Calculation of surface energy, electron affinity and band gap for films that contain barium

Calculated values of the surface energy, electron affinity and band gap are reported here for 14 films that contain barium. All calculations were carried out in the unnamed plane-wave code at the r2SCAN level.

| crystal | crystal structure | film | surface energy (J/m²) | electron affinity (eV) | band gap (eV) |
|---|---|---|---|---|---|
| BaTiS4(001) | C2/c | 11.1 Å | 0.287 | 3.9 | 1.550 |
| BaO(001) | rock salt | 13.7 Å | 0.408 | 0.7 | 2.510 |
| Ba4P2O(110) | Cmce | 6.5 Å | 0.500 | 1.5 | 1.063 |
| BaH2(010) | Pnma | 8.2 Å | 0.518 | 0.8 | 3.215 |
| BaAgBi(11-20) | P6_3/mmc | 9.8 Å | 0.644 | 3.0 | 0.599 |
| BaCd2As2(10-11) | P-3m1 | 6.9 Å | 0.719 | 3.5 | 0.847 |
| BaMg2As2(11-20) | P-3m1 | 13.4 Å | 0.748 | 2.5 | 1.726 |
| Ba2PdO3(100) | Immm | 3.9 Å | 0.749 | 0.9 | 0.779 |
| Ba2CdAs2(100) | Cmc2_1 | 9.1 Å | 0.784 | 2.6 | 0.832 |
| Ba2MgAs2(100) | Cmc2_1 | 9.1 Å | 0.806 | 2.5 | 0.832 |
| BaAgP(11-20) | P6_3/mmc | 11.1 Å | 0.835 | 2.9 | 0.524 |
| BaSb2O6(11-20) | P-31m | 5.4 Å | 1.026 | 3.2 | 3.267 |
| BaSrO2(11-20) | R-3m | 5.7 Å | 1.216 | 1.3 | 1.387 |
| BaZrO3(100) | I4/mcm | 9.0 Å | 1.339 | 2.0 | 4.077 |

The smallest band gap was calculated for BaAgP(11-20) and the largest for BaZrO3(100), with values of 0.524 eV and 4.077 eV respectively. Across these crystals, the electron affinity gives no clear indication of the band gap.